# A table of defect formation energy, gap between filled and empty levels and maximum atomic spin moment for aluminium vacancies

Consider the 6 aluminium vacancies in the table below, whose defect formation energy, gap between filled and empty levels and maximum atomic spin moment have been obtained from PBEsol calculations run in CP2K.

| crystal | crystal structure | defect | defect formation energy (eV) | gap between filled and empty levels (eV) | max. spin moment of an atom (μB) |
|---|---|---|---|---|---|
| Al2AsP | R3m | Al vacancy (next to 3 As and 1 P), cell of 27 atoms | 3.9 | 0.00 | 0.5 |
| LiAlO2 | P4_12_12 | Al vacancy, cell of 31 atoms | 12.9 | 0.40 | 0.7 |
| YScAl4N6 | Cm | Al vacancy (site 2 of 2), cell of 35 atoms | 9.1 | 0.27 | 0.7 |
| AlGaIn2O6 | R3 | Al vacancy, cell of 39 atoms | 12.2 | 0.00 | 0.4 |
| LaAlO3 | Cmcm | Al vacancy (site 1 of 2), cell of 29 atoms | 11.7 | 0.34 | 0.8 |
| Mg2Al3InO8 | R-3m | Al vacancy, cell of 27 atoms | 11.8 | 0.00 | 0.6 |

Broadly speaking, the crystals with a larger gap between filled and empty levels are also those with a larger maximum atomic spin moment, though the link is a tendency rather than a rule. One exception is the Al vacancy in LiAlO2 compared with the Al vacancy in LaAlO3. Its gap between filled and empty levels of 0.40 eV exceeds the 0.34 eV of the Al vacancy in LaAlO3, while its maximum atomic spin moment of 0.7 μB is smaller than the 0.8 μB of the Al vacancy in LaAlO3.

We treat the defects as neutral and take their energies for atoms exchanged with the pure elements.